**Table of crystals of space group R-3m with basal-plane product of resistivity and mean free path, Fermi velocity and volume per atom**

For 10 crystals of space group R-3m I ran PBEsol calculations in GPAW. The table gives the resulting basal-plane product of resistivity and mean free path, Fermi velocity and volume per atom. The mean atomic mass follows from the formula alone.

| crystal | mean atomic mass (u) | basal-plane product of resistivity and mean free path (×10⁻¹⁶ Ω m²) | mean Fermi velocity (×10⁵ m/s) | volume per atom (Å³) |
|---|---|---|---|---|
| Sc2C | 34.0 | 13.62 | 1.9 | 17.2 |
| Ti2C | 35.9 | 10.53 | 3.0 | 12.8 |
| Ta2C | 124.6 | 11.81 | 3.8 | 13.7 |
| ZrVC2 | 41.5 | 12.99 | 4.0 | 10.7 |
| HfNbC2 | 73.9 | 11.04 | 6.5 | 11.6 |
| GaInTe2 | 109.9 | 11.72 | 9.4 | 26.6 |
| MgIn | 69.6 | 8.60 | 12.0 | 22.8 |
| InPb | 161.0 | 8.73 | 12.0 | 27.8 |
| InTl | 159.6 | 8.51 | 12.2 | 26.7 |
| InHg | 157.7 | 8.47 | 12.8 | 24.4 |

The basal-plane product of resistivity and mean free path ranges from 8.47 ×10⁻¹⁶ Ω m² for InHg to 13.62 ×10⁻¹⁶ Ω m² for Sc2C. A higher Fermi velocity tends to go with a smaller basal-plane product of resistivity and mean free path, though not in every case. Compare ZrVC2 and Ti2C. The Fermi velocity of ZrVC2 is higher (4.0 ×10⁵ m/s against 3.0 ×10⁵ m/s), but its basal-plane product of resistivity and mean free path, 12.99 ×10⁻¹⁶ Ω m², is larger than that of Ti2C, 10.53 ×10⁻¹⁶ Ω m². 5 crystals contain indium. Their basal-plane product of resistivity and mean free path averages 9.21 ×10⁻¹⁶ Ω m², against 12.00 ×10⁻¹⁶ Ω m² for the remaining ones.